# Work function, surface energy and mean nearest-neighbour distance for a set of films with (110) faces

This entry collects 7 films with (110) faces. For each one, the work function, surface energy and mean nearest-neighbour distance were calculated with PW91, and the runs were done in SIESTA.

```json
[
  {"crystal": "Au(110)", "crystal structure": "bcc", "film": "9.3 Å", "work function (eV)": 5.10, "surface energy (J/m²)": 1.1, "mean nearest-neighbour distance (Å)": 2.862},
  {"crystal": "AgAu(110)", "crystal structure": "P4/mmm", "film": "12.3 Å", "work function (eV)": 4.43, "surface energy (J/m²)": 1.1, "mean nearest-neighbour distance (Å)": 2.907},
  {"crystal": "Al2Pt(110)", "crystal structure": "antifluorite", "film": "12.6 Å", "work function (eV)": 4.32, "surface energy (J/m²)": 1.4, "mean nearest-neighbour distance (Å)": 2.553},
  {"crystal": "TiW4(110)", "crystal structure": "C2/m", "film": "8.4 Å", "work function (eV)": 3.95, "surface energy (J/m²)": 3.5, "mean nearest-neighbour distance (Å)": 2.603},
  {"crystal": "Ti2CN(110)", "crystal structure": "P4/mmm", "film": "8.5 Å", "work function (eV)": 3.39, "surface energy (J/m²)": 1.5, "mean nearest-neighbour distance (Å)": 2.083},
  {"crystal": "ScAg(110)", "crystal structure": "CsCl type", "film": "4.9 Å", "work function (eV)": 3.12, "surface energy (J/m²)": 1.2, "mean nearest-neighbour distance (Å)": 2.822},
  {"crystal": "ZrNi(110)", "crystal structure": "Cmcm", "film": "6.3 Å", "work function (eV)": 2.30, "surface energy (J/m²)": 2.1, "mean nearest-neighbour distance (Å)": 2.567}
]
```

There is a general tendency for a higher surface energy to go with a smaller mean nearest-neighbour distance. Do not expect it to hold for every pair. There are exceptions, TiW4(110) among them. Its surface energy (3.5 J/m²) is higher than that of Al2Pt(110) (1.4 J/m²), while its mean nearest-neighbour distance (2.603 Å) is larger than that of Al2Pt(110) (2.553 Å).